## Crystals that contain oxygen compared by density, elastic constant C11, elastic constant C13 and elastic constant C44

Below you'll find density, elastic constant C11, elastic constant C13 and elastic constant C44 for 8 crystals that contain oxygen. These are calculated values (SevenNet-0, run in SevenNet 0.13.0).

```json
[
  {"crystal": "TaNbAg2O6 (R-3)", "density (g/cm³)": 7.736, "C11 (GPa)": 248.4, "C13 (GPa)": 132.31, "C44 (GPa)": 49},
  {"crystal": "Fe2RuBiO6 (R3)", "density (g/cm³)": 7.111, "C11 (GPa)": 178.7, "C13 (GPa)": 84.14, "C44 (GPa)": 40},
  {"crystal": "Zr2HfNbO8 (P-4m2)", "density (g/cm³)": 7.040, "C11 (GPa)": 307.2, "C13 (GPa)": 64.90, "C44 (GPa)": 2},
  {"crystal": "Zr2SnPbO6 (P4/mmm)", "density (g/cm³)": 6.766, "C11 (GPa)": 292.8, "C13 (GPa)": 93.89, "C44 (GPa)": 47},
  {"crystal": "BaCuO3 (P6_3/mmc)", "density (g/cm³)": 5.860, "C11 (GPa)": 143.0, "C13 (GPa)": 41.07, "C44 (GPa)": 6},
  {"crystal": "Al2GaInO6 (P-6m2)", "density (g/cm³)": 4.969, "C11 (GPa)": 234.3, "C13 (GPa)": 91.75, "C44 (GPa)": 68},
  {"crystal": "Sr3MgO4 (P4/mmm)", "density (g/cm³)": 4.551, "C11 (GPa)": 152.4, "C13 (GPa)": 49.56, "C44 (GPa)": 52},
  {"crystal": "RbCaCO3F (P-6m2)", "density (g/cm³)": 3.100, "C11 (GPa)": 79.6, "C13 (GPa)": 30.95, "C44 (GPa)": 20}
]
```

The elastic constant C11 ranges from 79.6 GPa for RbCaCO3F up to 307.2 GPa for Zr2HfNbO8. There is a general tendency for the elastic constant C11 to be higher where the elastic constant C13 is higher, with some exceptions. One exception is TaNbAg2O6 compared with Zr2HfNbO8: the elastic constant C13 of TaNbAg2O6 is higher (132.31 GPa against 64.90 GPa), but its elastic constant C11 is lower, at 248.4 GPa against 307.2 GPa. Calculations of this kind can't show whether all of these crystals can be made. A few of them exist only on paper so far.